# Films that contain oxygen, calculated mean nearest-neighbour distance and band gap

The table lists the mean nearest-neighbour distance and band gap of 15 films that contain oxygen, as calculated with PBE in CP2K.

```json
[
  {"crystal": "Mg2Cd3O5(110)", "crystal structure": "–", "film": "8 Å, Mg at the surface", "mean nearest-neighbour distance (Å)": 2.20, "band gap (eV)": 0.00},
  {"crystal": "IrO2(100)", "crystal structure": "rutile", "film": "9.1 Å", "mean nearest-neighbour distance (Å)": 1.97, "band gap (eV)": 0.00},
  {"crystal": "CaMgCuO3(001)", "crystal structure": "–", "film": "12 Å, Mg at the surface", "mean nearest-neighbour distance (Å)": 2.05, "band gap (eV)": 0.00},
  {"crystal": "CuO(101)", "crystal structure": "–", "film": "8 Å, O at the surface", "mean nearest-neighbour distance (Å)": 1.89, "band gap (eV)": 0.00},
  {"crystal": "TiIrO4(010)", "crystal structure": "P2_1/c", "film": "9.7 Å", "mean nearest-neighbour distance (Å)": 1.91, "band gap (eV)": 0.00},
  {"crystal": "Ta2O5(010)", "crystal structure": "Pmmn", "film": "6.6 Å", "mean nearest-neighbour distance (Å)": 1.92, "band gap (eV)": 1.87},
  {"crystal": "MgGeO3(10-11)", "crystal structure": "R-3", "film": "8.2 Å", "mean nearest-neighbour distance (Å)": 1.88, "band gap (eV)": 1.97},
  {"crystal": "GeO2(001)", "crystal structure": "P4_2/mnm", "film": "5.8 Å", "mean nearest-neighbour distance (Å)": 1.83, "band gap (eV)": 1.98},
  {"crystal": "YCuO2(11-20)", "crystal structure": "R-3m", "film": "7.0 Å", "mean nearest-neighbour distance (Å)": 1.92, "band gap (eV)": 2.19},
  {"crystal": "SrO(001)", "crystal structure": "rock salt", "film": "7.8 Å", "mean nearest-neighbour distance (Å)": 2.56, "band gap (eV)": 2.49},
  {"crystal": "ZrHfO4(100)", "crystal structure": "Cmmm", "film": "10.2 Å", "mean nearest-neighbour distance (Å)": 2.02, "band gap (eV)": 2.51},
  {"crystal": "LaAgO2(11-20)", "crystal structure": "R-3m", "film": "3.8 Å", "mean nearest-neighbour distance (Å)": 2.09, "band gap (eV)": 2.75},
  {"crystal": "PbCO3(001)", "crystal structure": "Pnma", "film": "17.1 Å", "mean nearest-neighbour distance (Å)": 1.55, "band gap (eV)": 3.11},
  {"crystal": "CaWO4(001)", "crystal structure": "I4_1/a", "film": "8.6 Å", "mean nearest-neighbour distance (Å)": 1.90, "band gap (eV)": 4.11},
  {"crystal": "HfO2(001)", "crystal structure": "rutile", "film": "6.4 Å", "mean nearest-neighbour distance (Å)": 1.93, "band gap (eV)": 4.24}
]
```

Among the listed crystals, the mean nearest-neighbour distance is largest for SrO(001), at 2.56 Å, and smallest for PbCO3(001), at 1.55 Å. In this table, mean nearest-neighbour distance and band gap do not appear to be related in any clear way.